Below are electron affinity, minimum direct gap and ionisation energy of 6 films that contain oxygen. All values were calculated with HSE06 using the unnamed code. All geometries come from a prior relaxation with LDA.

```
crystal        crystal structure    film  electron affinity (eV)  minimum direct gap (eV)  ionisation energy (eV)
TiO2(100)                   C2/m  11.5 Å                   4.069                     4.68                   8.566
LuTaO4(010)                   Pc   5.0 Å                   2.853                     5.70                   8.550
CaMoO4(001)               I4_1/a  11.1 Å                   3.630                     4.81                   8.435
ScInO3(10-11)                R-3  13.2 Å                   3.052                     4.13                   7.020
LaYO3(001)                  C2/m  17.2 Å                   1.109                     4.80                   5.846
La2YScO6(010)                 Cm   5.6 Å                   1.047                     3.55                   4.596
```

Of all entries, TiO2(100) reaches the highest ionisation energy (8.566 eV), while La2YScO6(010) has the lowest (4.596 eV). Where the ionisation energy is higher, the electron affinity is usually larger too.

The trend breaks for LuTaO4(010) and CaMoO4(001). Although the ionisation energy of LuTaO4(010) is higher, at 8.550 eV against 8.435 eV, its electron affinity of 2.853 eV is smaller than the 3.630 eV of CaMoO4(001). A pair close in ionisation energy is TiO2(100) and LuTaO4(010) (8.566 eV, 8.550 eV). Their electron affinities are 4.069 eV and 2.853 eV.